### Overview of the Debye temperature and lattice parameter a of crystals with the Heusler structure

This table gives the Debye temperature and lattice parameter a of 12 crystals with the Heusler structure. All values were calculated with PET-OMAD-S using UPET.

```
crystal  elastic Debye temperature (K)   a (Å)
ScAlCu2                         384.13  6.1268
Sc2NiPd                         327.24  6.4025
ZrGaNi2                         246.01  6.0332
Al2CoCu                         446.36  5.7673
LuPd2Sn                         209.83  6.6213
YPd2Sn                          216.08  6.6899
LiLuCu2                         115.07  6.3911
Ga2IrRu                         369.70  5.9989
Ga2CoRu                         418.41  5.8395
Ga2RhRu                         415.80  5.9698
HfInCu2                         278.36  6.3175
YAlAg2                          191.51  6.7379
```

In this set, the Debye temperature is highest for Al2CoCu and lowest for LiLuCu2. In general, the lattice parameter a is smaller where the Debye temperature is higher, though not in every case. This does not hold for YPd2Sn and LiLuCu2. Although the Debye temperature of YPd2Sn is higher (216.08 K compared with 115.07 K), its lattice parameter a of 6.6899 Å is larger than the 6.3911 Å of LiLuCu2. Of the crystals in the table, 3 contain ruthenium. Their mean Debye temperature is 401.30 K, while that of the others is 268.29 K.